**Calculated effective hole mass and volume per atom of crystals of space group Cmmm**

The table lists the effective hole mass and volume per atom of 10 crystals of space group Cmmm, all calculated with LDA in GPAW.

<table>
<tr><th>crystal</th><th>hole mass (mₑ)</th><th>volume per atom (Å³)</th></tr>
<tr><td>InTl2I3</td><td>0.264</td><td>33.2</td></tr>
<tr><td>Mg6ZnCdS8</td><td>0.446</td><td>17.0</td></tr>
<tr><td>BaZr2PbO6</td><td>0.526</td><td>13.9</td></tr>
<tr><td>LiInBr4</td><td>1.039</td><td>25.9</td></tr>
<tr><td>LiScBr4</td><td>1.174</td><td>25.2</td></tr>
<tr><td>HfSnO4</td><td>1.621</td><td>12.0</td></tr>
<tr><td>ZrGeO4</td><td>1.655</td><td>10.8</td></tr>
<tr><td>ZrHfO4</td><td>1.915</td><td>12.2</td></tr>
<tr><td>ZrTiO4</td><td>1.934</td><td>11.2</td></tr>
<tr><td>Ta2O5</td><td>2.090</td><td>13.4</td></tr>
</table>

The largest volume per atom in the table belongs to InTl2I3 (33.2 Å³), the smallest to ZrGeO4 (10.8 Å³). In general, a larger effective hole mass goes with a smaller volume per atom in this table. The tendency does not hold for Ta2O5 and ZrGeO4. Of the two, Ta2O5 has the larger effective hole mass (2.090 mₑ against 1.655 mₑ), while its volume per atom is larger: 13.4 Å³ against 10.8 Å³. Of the entries, 6 contain oxygen, and their mean volume per atom is 12.2 Å³, compared with 25.3 Å³ for the remaining crystals.